### Data set of crystals of space group Imm2: formation energy, Debye temperature and mean nearest-neighbour distance

The table below gives formation energy, Debye temperature and mean nearest-neighbour distance for 15 crystals of space group Imm2, calculated with PET-MAD-S 1.6 using UPET.

```
crystal        formation energy (eV/atom)  elastic Debye temperature (K)  mean nearest-neighbour distance (Å)
BaSrBi                            -0.9739                         165.88                               3.5114
Na3LiAgBr2Cl3                     -1.7138                         245.74                               2.7712
Sc8Te3Se5                         -1.6114                         324.72                               2.7523
Hg3Te2Se                          -0.2222                         127.89                               2.7433
In5SbAs2P2                        -0.3273                         239.35                               2.6256
AlCu2Ag                           -0.0744                         329.44                               2.6187
Mg3CdHgSe5                        -1.0813                         206.74                               2.5957
AlGa2Sb2As                        -0.3128                         284.90                               2.5730
Al2GaBi2P                         -0.1419                         247.39                               2.5112
Ga3As2P                           -0.4644                         347.90                               2.3954
Al4GaAs2P3                        -0.6434                         439.07                               2.3878
Al2GaP3                           -0.6644                         489.44                               2.3667
Be4CdSe4S                         -0.9048                         388.55                               2.2526
AlGaBP3                           -0.3696                         588.91                               2.2003
GaB2P3                            -0.3609                         720.58                               2.0349
```

The mean nearest-neighbour distance and the Debye temperature mostly move in opposite directions: a larger mean nearest-neighbour distance usually comes with a lower Debye temperature. Compare Sc8Te3Se5 with Mg3CdHgSe5. Although Sc8Te3Se5 has the larger mean nearest-neighbour distance (2.7523 Å, against 2.5957 Å), its Debye temperature of 324.72 K is higher than the 206.74 K of Mg3CdHgSe5. AlCu2Ag and Al2GaBi2P also go against the tendency. The mean nearest-neighbour distance of AlCu2Ag is 2.6187 Å and that of Al2GaBi2P is 2.5112 Å, while their Debye temperatures are 329.44 K and 247.39 K, so the Debye temperature of AlCu2Ag is higher.